We calculated density, mean nearest-neighbour distance and density of states near the Fermi level for 8 crystals of space group P4/nmm that contain arsenic with r2SCAN in VASP, and the results are collected in the table below. The mean atomic mass column is worked out from the formula and is not an output of the calculations.

```
crystal   density (g/cm³)  mean nearest-neighbour distance (Å)  mean atomic mass (u)  DOS within 0.2 eV of the Fermi level (states/eV per atom)
LaRh2As2             8.83                               2.6357                 98.91                                                       0.64
TaSiAs               9.76                               2.6095                 94.65                                                       0.24
YCuAs2               6.70                               2.6698                 75.57                                                       0.23
LaFeAsO              6.90                               2.3368                 71.42                                                       0.52
Cu2As                7.99                               2.4602                 67.34                                                       0.32
ZrCuSiAs             6.61                               2.5877                 64.44                                                       0.16
Co2As                8.69                               2.2990                 64.26                                                       0.64
LiCoAs               5.57                               2.4453                 46.93                                                       0.66
```

In most cases a higher mean atomic mass goes along with a larger mean nearest-neighbour distance. The trend breaks for LaFeAsO and ZrCuSiAs. With 71.42 u against 64.44 u, the mean atomic mass of LaFeAsO is higher, while its mean nearest-neighbour distance of 2.3368 Å is smaller than the 2.5877 Å of ZrCuSiAs.